For 11 crystals that contain selenium, effective hole masses were computed at the LDA level with PySCF 2.15.1, as listed below. Before the calculations, each structure was relaxed using r2SCAN+rVV10. The mean atomic mass is derived from the composition alone, not from the calculations.

| crystal | structure | hole mass (mₑ) | mean atomic mass (u) |
|---|---|---|---|
| Ge4Se3S | Pm | 1.44 | 69.9 |
| Mo4Te7Se | P3m1 | 1.38 | 113.0 |
| Mo4Te4Se3S | Pm | 1.06 | 96.9 |
| MoTeSe | P6_3mc | 1.03 | 100.8 |
| WSe2 | P6_3/mmc | 0.80 | 113.9 |
| GeBi2Se4 | R3m | 0.48 | 115.2 |
| PtSnSe2S2 | Pm | 0.44 | 89.3 |
| Ge4TeSe3 | Pm | 0.34 | 81.9 |
| Sn4Se3S | Pm | 0.33 | 93.0 |
| Ge2Sn2Se3S | Pm | 0.31 | 81.5 |
| Ge4Te3Se | Pmc2_1 | 0.11 | 94.0 |

Ge4Se3S has the largest effective hole mass in the table, 1.44 mₑ, and Ge4Te3Se the smallest, 0.11 mₑ. No clear relation between mean atomic mass and effective hole mass appears in this table. A pair close in mean atomic mass is Mo4Te7Se and WSe2 (113.0 u, 113.9 u). Their effective hole masses are 1.38 mₑ and 0.80 mₑ. For the remaining entries the mean effective hole mass is 0.53 mₑ, against 1.16 mₑ for the 3 that contain molybdenum.